### Calculated effective hole mass and density for crystals that contain zinc

Below are the effective hole mass and density of 13 crystals that contain zinc. Each value was computed with PBEsol in VASP.

```
crystal,structure,hole mass (mₑ),density (g/cm³)
Mg4ZnO5,Immm,2.12,4.278
Zr2Zn2CuAg3Se8,C2,0.92,5.709
Zn3Sn2O5,Imm2,0.92,5.647
MgZn5O6,C222,0.52,5.225
MgZn2BeS4,R3m,0.52,3.240
Mg2Zn3S5,R3m,0.51,3.282
Mg3Zn4HgS8,R3m,0.46,3.884
Mg3Zn3Ga4N8,C2,0.40,5.195
Zn3Al3AsP2S3,Cm,0.33,3.487
MgZnCd2Te2S2,P1,0.28,4.859
ZnSiAsP,P-4,0.23,4.136
Zn2TeSe,I-42d,0.22,5.590
ZnHgS2,Cm,0.20,6.176
```

The table shows no clear relation between effective hole mass and density. Mg4ZnO5 has the largest effective hole mass in the table (2.12 mₑ). The smallest effective hole mass is found for ZnHgS2 (0.20 mₑ). Although the effective hole mass of MgZn5O6 (0.52 mₑ) is close to that of Mg2Zn3S5 (0.51 mₑ), the density of MgZn5O6 is 5.225 g/cm³, clearly different from the 3.282 g/cm³ of Mg2Zn3S5.